# Results for crystals that contain arsenic: volume per atom and density

The following table gives calculated values of the volume per atom and density for 10 crystals that contain arsenic. All calculations were carried out with PBEsol in GPAW 26.7.0.

| crystal | structure | volume per atom (Å³) | density (g/cm³) |
|---|---|---|---|
| SiPbAs2 | P3m1 | 26.7 | 6.0 |
| BaSrAs4O12 | P2/m | 13.2 | 5.0 |
| ZnPbSbAs | I2_12_12_1 | 29.1 | 6.7 |
| In7As2P3N2 | Cm | 22.6 | 5.6 |
| CoAsS | P2/m | 14.6 | 6.3 |
| Al5As4P | I-4 | 22.4 | 3.4 |
| In4AsN3 | P-43m | 18.1 | 6.6 |
| Bi3As5Te6 | Pm | 28.2 | 7.4 |
| CaCdAsBr | P-6m2 | 29.8 | 4.3 |
| KHgAs | P6_3/mmc | 29.5 | 5.9 |

Across these crystals, the volume per atom did not follow the density in any recognisable way. Throughout, density followed from two quantities: the mean atomic mass, in u, and the volume per atom, in Å³. Their ratio, times 1.6605, gave the density in g/cm³. The largest volume per atom in the table was that of CaCdAsBr, 29.8 Å³, and the smallest was that of BaSrAs4O12, 13.2 Å³. The density of ZnPbSbAs, 6.7 g/cm³, lay close to that of In4AsN3, 6.6 g/cm³. Their volume per atom, on the other hand, was clearly different: 29.1 Å³ against 18.1 Å³.